**Crystals that contain phosphorus and their calculated minimum direct gap, effective electron mass and effective hole mass**

For 9 crystals that contain phosphorus, the minimum direct gap, effective electron mass and effective hole mass were calculated with rVV10, using VASP 6.6.1, and the results are collected in the table. Mean atomic masses were worked out from the formulas and do not depend on the method of calculation.

| crystal | structure | minimum direct gap (eV) | mean atomic mass (u) | electron mass (mₑ) | hole mass (mₑ) |
|---|---|---|---|---|---|
| AlIn3P4 | Cm | 0.7 | 61.9 | 0.068 | 0.16 |
| AlGa3P4 | Cm | 1.5 | 45.0 | 0.125 | 0.22 |
| GaB2P3 | Imm2 | 0.9 | 30.7 | 0.339 | 0.29 |
| GaB3P2N2 | Pmm2 | 1.4 | 24.0 | 0.504 | 0.42 |
| AgBP2S6 | C2 | 1.1 | 37.3 | 0.933 | 0.91 |
| PTeS2 | P1 | 0.8 | 55.7 | 0.358 | 1.00 |
| Al2PN | P-6m2 | 0.9 | 24.7 | 0.159 | 1.39 |
| LiPO3 | R3m | 3.1 | 17.2 | 0.655 | 2.22 |
| PH2SeC8F3 | P-1 | 1.4 | 17.7 | 3.700 | 2.30 |

Crystals with a larger effective electron mass tend to have a larger effective hole mass as well. The effective electron mass of GaB3P2N2 is larger than that of Al2PN, 0.504 mₑ compared with 0.159 mₑ, and still its effective hole mass is smaller: 0.42 mₑ for GaB3P2N2, 1.39 mₑ for Al2PN. Averaged over the 3 crystals that contain gallium, the effective hole mass is 0.31 mₑ, and over the remaining ones it is 1.33 mₑ.